Density of states near the Fermi level and net spin moment per atom of films with (100) faces that contain phosphorus

I calculated the density of states near the Fermi level and net spin moment per atom of 8 films with (100) faces that contain phosphorus with r2SCAN, running the unnamed code, and set out the values in the table below. The crystal structures used here had previously been relaxed with PBEsol.

\begin{tabular}{lrrrr}
\hline
crystal & crystal structure & film & DOS within 0.2 eV of the Fermi level (states/eV per atom) & net moment per atom (μB) \\
\hline
MnP(100) & – & 10 Å, P at the surface & 0.5 & 1.1 \\
MnCo2WP2(100) & Pmn2\_1 & 7.1 Å & 0.7 & 0.7 \\
FeP(100) & Pnma & 7.6 Å & 0.7 & 0.8 \\
Mn2PtRuP2(100) & Pmn2\_1 & 3.6 Å & 0.5 & 1.4 \\
Mn4AsP3(100) & – & 10 Å, As at the surface & 0.4 & 1.1 \\
Mn4P3Te(100) & – & 10 Å, Te at the surface & 0.4 & 1.2 \\
Mn4BP3(100) & – & 10 Å, B at the surface & 0.5 & 1.0 \\
NaMnP(100) & P4/nmm & 7.4 Å & 0.5 & 0.9 \\
\hline
\end{tabular}

The largest net spin moment per atom in the table belongs to Mn2PtRuP2(100) and the smallest to MnCo2WP2(100). There is a tendency, though not a strict one, for the density of states near the Fermi level to decrease as the net spin moment per atom increases. I note an exception in Mn2PtRuP2(100) and Mn4AsP3(100). Although Mn2PtRuP2(100) has a larger net spin moment per atom (1.4 μB) than Mn4AsP3(100) (1.1 μB), its density of states near the Fermi level of 0.5 states/eV per atom is higher than the 0.4 states/eV per atom found for Mn4AsP3(100).